## Density, mean nearest-neighbour distance, minimum optical phonon frequency and elastic constant C12 calculated for crystals of space group P4/mmm that contain tungsten

The table summarizes the density, mean nearest-neighbour distance, minimum optical phonon frequency and elastic constant C12 computed for 10 crystals of space group P4/mmm that contain tungsten, using the PET-OMat-S method as implemented in UPET.

| crystal | density (g/cm³) | mean nearest-neighbour distance (Å) | min. optical phonon at Γ (cm⁻¹) | C12 (GPa) |
|---|---|---|---|---|
| CoNiW2 | 14.954 | 2.6137 | 97.68 | 368 |
| PtW2Si5 | 10.200 | 2.6751 | -109.79 | 268 |
| Cu2PtW | 14.893 | 2.6655 | 62.76 | 237 |
| Al5CuWMo | 6.717 | 2.6778 | 92.37 | 117 |
| ZrWSe4 | 7.364 | 2.7577 | 48.34 | 104 |
| WSeO2 | 6.558 | 2.0732 | -188.53 | 32 |
| WSO6 | 5.145 | 1.7844 | -727.56 | 25 |
| CrWO6 | 4.994 | 1.8959 | -276.75 | 15 |
| WSeO6 | 5.496 | 1.8732 | -282.54 | 11 |
| WTeO6 | 5.973 | 1.9196 | 53.19 | -5 |

The highest elastic constant C12 is found for CoNiW2 (368 GPa), the lowest for WTeO6 (-5 GPa). As a general tendency, crystals whose density is higher also have a higher elastic constant C12. This tendency is not followed by WTeO6 and WSO6. Although the density of WTeO6 is higher (5.973 g/cm³ against 5.145 g/cm³), its elastic constant C12 of -5 GPa is lower than the 25 GPa of WSO6. For the series WSO6 25 GPa, WSeO6 11 GPa, WTeO6 -5 GPa, obtained by moving one element down its group, each step is accompanied by a decrease in elastic constant C12. For the 5 crystals that contain oxygen, the elastic constant C12 averages 16 GPa, against 219 GPa for all other entries. Phonon frequencies are listed in the table, with imaginary frequencies given as negative numbers. Where such values occur, the structure is not stable in this form.